Below, the table shows the minimum direct gaps of 9 crystals that contain platinum, as we calculate them with HSE06@PBE in GPAW 26.7.0. Before these calculations, we relax the crystal structures with PBEsol. The formula of each crystal fixes its mean atomic mass, so this column is not a result of the calculations.

| crystal | structure | minimum direct gap (eV) | mean atomic mass (u) |
|---|---|---|---|
| Na2PtH6 | Fm-3m | 5.35 | 27 |
| Sr2PtSO6 | C2/m | 4.05 | 50 |
| K2PtH4 | I4/mmm | 3.86 | 40 |
| Mg2Pt3O8 | R-3m | 3.55 | 59 |
| CsRbPtCl6 | F-43m | 3.34 | 70 |
| HfPtSi | half-Heusler | 2.73 | 134 |
| CsRbPt3S4 | Fmm2 | 2.69 | 104 |
| Rb2Pt3S4 | Fmmm | 2.56 | 98 |
| YPtSb | half-Heusler | 0.94 | 135 |

The largest minimum direct gap we find is that of Na2PtH6, 5.35 eV, and the smallest minimum direct gap is that of YPtSb, 0.94 eV. As a rule, the table shows a lower mean atomic mass for crystals whose minimum direct gap is larger. The trend breaks for HfPtSi and Rb2Pt3S4. Although the minimum direct gap of HfPtSi is larger (2.73 eV, compared with 2.56 eV for Rb2Pt3S4), the mean atomic mass of HfPtSi is higher (134 u, compared with 98 u).